Calculated densities of states near the Fermi level for crystals of two elements

We calculate the densities of states near the Fermi level of 10 crystals of two elements with LDA in Elk and collect the values in the table below. The calculations start from structures already relaxed with PBEsol. The mean atomic mass does not come from the calculations. It follows from the formula.

```
crystal              mean atomic mass (u)  DOS within 0.2 eV of the Fermi level (states/eV per atom)
NiW3 (Cu3Au type)                     153                                                      0.770
WO2 (rutile)                           72                                                      0.271
MoGe2 (I4/mmm)                         80                                                      0.250
Ag3As (Cu3Au type)                    100                                                      0.303
InSb (R-3m)                           118                                                      0.566
ZrNi2 (cubic Laves)                    70                                                      1.020
VSi2 (P6_222)                          36                                                      0.584
CoSe (NiAs type)                       69                                                      0.924
InAs (rock salt)                       95                                                      0.569
NbSi2 (P6_222)                         50                                                      0.366
```

ZrNi2 has the highest density of states near the Fermi level in the table, 1.020 states/eV per atom, and MoGe2 the lowest, 0.250 states/eV per atom. Across these crystals, the mean atomic mass does not follow the density of states near the Fermi level in any clear way.